**Calculated net spin moment per atom, density of states near the Fermi level and formation energy for crystals of space group Pmm2**

This page collects the net spin moment per atom, density of states near the Fermi level and formation energy of 9 crystals of space group Pmm2, as calculated with PBE in Quantum ESPRESSO.

| crystal | net moment per atom (μB) | DOS within 0.2 eV of the Fermi level (states/eV per atom) | formation energy (eV/atom) |
|---|---|---|---|
| Ti2NbAl3Co2 | 0.2 | 0.876 | −0.3411 |
| TaNbCoRu5 | 0.0 | 1.153 | −0.1585 |
| Fe2Ni3Pd2Ru | 1.2 | 1.010 | 0.0450 |
| MnCoNi3Pd3 | 1.1 | 1.108 | −0.0471 |
| Fe3Ni5 | 1.4 | 0.985 | −0.0387 |
| MnCoPd3Pt3 | 1.0 | 1.155 | −0.1530 |
| Fe2Co2Ni3Pt | 1.4 | 0.742 | −0.1064 |
| CrWSiN | 0.1 | 0.546 | −0.1445 |
| MnFe2Ni3Pd2 | 1.6 | 0.904 | −0.0618 |

Fe2Ni3Pd2Ru has the highest formation energy in the table, at 0.0450 eV/atom, while Ti2NbAl3Co2 has the lowest formation energy, at −0.3411 eV/atom. A larger net spin moment per atom tends to go with a higher formation energy, although not in every case. One exception is MnFe2Ni3Pd2 against Fe2Ni3Pd2Ru: MnFe2Ni3Pd2 has the larger net spin moment per atom (1.6 μB against 1.2 μB), yet its formation energy is lower, at −0.0618 eV/atom compared with 0.0450 eV/atom. Fe2Co2Ni3Pt and MnCoNi3Pd3 go against the tendency as well. With 1.4 μB, Fe2Co2Ni3Pt has the larger net spin moment per atom (the figure for MnCoNi3Pd3 is 1.1 μB), but at −0.1064 eV/atom its formation energy is lower than that of MnCoNi3Pd3, −0.0471 eV/atom. The 5 crystals that contain nickel have a mean formation energy of −0.0418 eV/atom, compared with −0.1993 eV/atom for the rest.